Calculated values of transverse speed of sound, longitudinal speed of sound and formation energy for crystals that contain tin

For 9 crystals that contain tin, the transverse speed of sound, longitudinal speed of sound and formation energy were calculated with r2SCAN using the unnamed code. The results are given in the table below.

| crystal | structure | transverse speed of sound (km/s) | longitudinal speed of sound (km/s) | formation energy (eV/atom) |
|---|---|---|---|---|
| KLaSn2O6 | Fm-3m | 3.963 | 6.93 | -2.2844 |
| V6SiSn | Pm-3 | 2.771 | 6.16 | -0.2786 |
| V6AlSn | Pm-3 | 2.872 | 6.08 | -0.1355 |
| FeRu5Sn6 | C2/m | 2.636 | 5.03 | -0.0582 |
| SiGe6Sn5 | P31m | 2.692 | 4.53 | 0.0531 |
| SnSe | rock salt | 2.298 | 3.98 | -0.4122 |
| SnSb | rock salt | 2.124 | 3.79 | 0.0276 |
| Sn2CO6 | C2 | 1.814 | 3.19 | -1.3369 |
| Ge3SnSe8 | C2 | 1.583 | 2.71 | -0.3298 |

With 0.0531 eV/atom, SiGe6Sn5 showed the highest formation energy of all entries. At the other end, the formation energy of KLaSn2O6 was -2.2844 eV/atom. In this set of crystals, the longitudinal speed of sound varied without any apparent dependence on the formation energy.